### Calculated minimum optical phonon frequency, formation energy, mean nearest-neighbour distance and maximum zone-centre phonon frequency without LO shift of crystals of three elements

We calculate the minimum optical phonon frequency, formation energy, mean nearest-neighbour distance and maximum zone-centre phonon frequency without LO shift of 9 crystals of three elements with SevenNet-0, using SevenNet 0.13.0, and collect the results in the table below.

```
crystal	structure	min. optical phonon at Γ (cm⁻¹)	formation energy (eV/atom)	mean nearest-neighbour distance (Å)	max. phonon at Γ, no LO shift (cm⁻¹)
SrEuSe2	P4/mmm	54.27	-2.065	3.120	132
YMnAs2	P4/nmm	13.48	-0.830	2.655	228
TiAl2Ni	I4/mmm	-93.04	-0.346	2.642	258
Zn3Te2Se	P3m1	24.07	-0.550	2.589	197
HfGeN2	P4/mmm	-379.75	-0.536	2.253	316
HfNb2N3	Immm	-123.27	-1.243	2.190	445
NaSnO3	P4mm	31.52	-1.220	2.110	593
InCuO	Aem2	-32.33	-0.543	1.998	674
Si3GeO8	C2/m	227.45	-2.380	1.788	912
```

SrEuSe2 has the largest mean nearest-neighbour distance in the table (3.120 Å), and Si3GeO8 has the smallest mean nearest-neighbour distance (1.788 Å). In most cases a larger mean nearest-neighbour distance comes with a lower maximum zone-centre phonon frequency without LO shift. YMnAs2 departs from this tendency. Its mean nearest-neighbour distance is larger than that of Zn3Te2Se (2.655 Å against 2.589 Å), but its maximum zone-centre phonon frequency without LO shift is higher (228 cm⁻¹ against 197 cm⁻¹).

Each negative frequency in the table represents an imaginary phonon frequency. Its presence tells us that the structure, in this form, is not stable.